## Formation energy, volume per atom and density in crystals that contain oxygen

Using MACE and MACE-MPA-0, I worked out the formation energy, volume per atom and density of 10 crystals that contain oxygen. The results are gathered in the table. No calculation lies behind the mean atomic mass. The formula fixes it.

| crystal | structure | mean atomic mass (u) | formation energy (eV/atom) | volume per atom (Å³) | density (g/cm³) |
|---|---|---|---|---|---|
| RbInPdO3 | Imm2 | 59.1 | -0.9497 | 14.9 | 6.6 |
| La2ScInO6 | P4/mmm | 53.4 | -2.9254 | 14.0 | 6.3 |
| Ba2ZrTiO6 | Pmm2 | 51.0 | -3.2967 | 14.5 | 5.8 |
| CaLa2NbO6 | P2_1/c | 50.7 | -3.2365 | 14.4 | 5.8 |
| K2Y2SO3 | Pm | 42.0 | -2.5626 | 19.3 | 3.6 |
| TiNbO4 | Pmma | 34.1 | -2.8575 | 18.5 | 3.1 |
| Y2Sc4O9 | R3 | 33.4 | -3.5987 | 12.3 | 4.5 |
| HfSi3O8 | Immm | 32.6 | -2.8814 | 9.2 | 5.9 |
| Sc2TiSiO7 | Cm | 25.3 | -3.3869 | 12.7 | 3.3 |
| CaMgC2O6 | R-3 | 18.4 | -2.3434 | 11.0 | 2.8 |

RbInPdO3 has the highest density here (6.6 g/cm³), while CaMgC2O6 sits at the other end with 2.8 g/cm³. The mean atomic mass and the density largely move in step: the higher the one, the higher the other, as a rule. The rule does not hold for K2Y2SO3 compared with HfSi3O8. Its mean atomic mass is higher (42.0 u versus 32.6 u), but its density is lower (3.6 g/cm³ versus 5.9 g/cm³). I find the comparison between K2Y2SO3 and HfSi3O8 instructive. K2Y2SO3 has the heavier atoms, but each takes up 19.3 Å³, against 9.2 Å³ in HfSi3O8. Since density is the mean atomic mass divided by the volume per atom, that larger volume is what makes K2Y2SO3 the less dense crystal.